# Table of minimum direct gap and formation energy, crystals of space group I4mm

This table covers 11 crystals of space group I4mm. The columns give minimum direct gap and formation energy, calculated with r2SCAN in the unnamed code.

| crystal | minimum direct gap (eV) | formation energy (eV/atom) |
|---|---|---|
| TaVO5 | 0.449 | -2.564 |
| SrPb3O4 | 2.557 | -1.609 |
| WSiO5 | 2.110 | -2.336 |
| TaSbO5 | 2.683 | -2.046 |
| BaSr3Nb2Al2O12 | 0.824 | -3.218 |
| Cs2SnI5Br | 0.555 | -1.288 |
| BaNb2Al2Pb3O12 | 1.426 | -2.559 |
| WGeO5 | 2.687 | -1.850 |
| K2SiI5Br | 0.496 | -1.076 |
| Cs2SiI5Br | 0.629 | -1.178 |
| TiWO5 | 1.081 | -2.560 |

No clear link between the minimum direct gap and the formation energy appears here. For the 8 crystals that contain oxygen, the formation energy averages -2.343 eV/atom. For the remaining crystals it averages -1.181 eV/atom. The formation energy is highest for K2SiI5Br (-1.076 eV/atom) and lowest for BaSr3Nb2Al2O12 (-3.218 eV/atom).